Maximum zone-centre phonon frequency without LO shift, density and mean nearest-neighbour distance across crystals that contain magnesium

For 10 crystals that contain magnesium we calculated the maximum zone-centre phonon frequency without LO shift, density and mean nearest-neighbour distance with PET-OMAD-S+D3(BJ) in UPET, and the table collects those values. The mean atomic mass column is just worked out from the formula of each crystal.

\begin{tabular}{lrrrrr}
\hline
crystal & structure & max. phonon at Γ, no LO shift (cm⁻¹) & density (g/cm³) & mean nearest-neighbour distance (Å) & mean atomic mass (u) \\
\hline
Mg2ZnCl6 & C2/m & 367.9 & 2.9 & 2.4535 & 36.30 \\
MgSiN2 & R3m & 1044.3 & 3.1 & 1.7784 & 20.10 \\
MgF2 & rutile & 513.5 & 3.2 & 1.9759 & 20.77 \\
MgZn2S3 & P3m1 & 393.7 & 3.5 & 2.3164 & 41.87 \\
MgZn2SeS2 & I-4m2 & 376.1 & 4.0 & 2.3496 & 49.69 \\
MgZnCd2Se4 & Amm2 & 307.8 & 5.2 & 2.4945 & 78.80 \\
MgZn5Te3Se3 & P3m1 & 328.0 & 5.4 & 2.4881 & 80.91 \\
KLaMgMoO6 & F-43m & 841.0 & 5.4 & 2.0870 & 39.43 \\
KLaMgWO6 & F-43m & 872.5 & 6.6 & 2.0944 & 48.21 \\
MgZnW2O8 & P2 & 898.6 & 7.5 & 1.8732 & 48.78 \\
\hline
\end{tabular}

Among these crystals, MgSiN2 has the highest maximum zone-centre phonon frequency without LO shift, 1044.3 cm⁻¹, while MgZnCd2Se4 has the lowest, 307.8 cm⁻¹. There's a tendency here in the other direction. Where the mean nearest-neighbour distance is larger, the maximum zone-centre phonon frequency without LO shift is usually lower. Against the trend, KLaMgWO6 has a larger mean nearest-neighbour distance than MgF2, 2.0944 Å against 1.9759 Å, and a maximum zone-centre phonon frequency without LO shift that is higher, 872.5 cm⁻¹ against 513.5 cm⁻¹.